## Crystals of space group R-3m: Fermi velocity and maximum atomic spin moment

This section reports Fermi velocity and maximum atomic spin moment of 8 crystals of space group R-3m, computed with WC in FLEUR MaX-R8.1. The crystal structures had been relaxed with PBEsol before these calculations.

| crystal | mean Fermi velocity (×10⁵ m/s) | max. spin moment of an atom (μB) |
|---|---|---|
| FeNi | 3.488 | 2.42 |
| FePd3 | 3.696 | 2.98 |
| NiCu2Ag | 5.318 | 0.00 |
| FePt3 | 4.421 | 2.88 |
| Mn2TeS | 2.307 | 3.66 |
| Eu2TeS | 1.584 | 6.75 |
| CsNdTe2 | 0.263 | 3.21 |
| CoRu | 4.041 | 0.88 |

The maximum atomic spin moment and the Fermi velocity broadly move in opposite directions: a larger maximum atomic spin moment usually comes with a lower Fermi velocity. FePd3 and FeNi do not follow this tendency. FePd3 has the larger maximum atomic spin moment (2.98 μB against 2.42 μB), but its Fermi velocity (3.696 ×10⁵ m/s) is higher than that of FeNi (3.488 ×10⁵ m/s). For the 3 crystals in the table that contain tellurium, the maximum atomic spin moment averages 4.54 μB. The remaining crystals average 1.83 μB.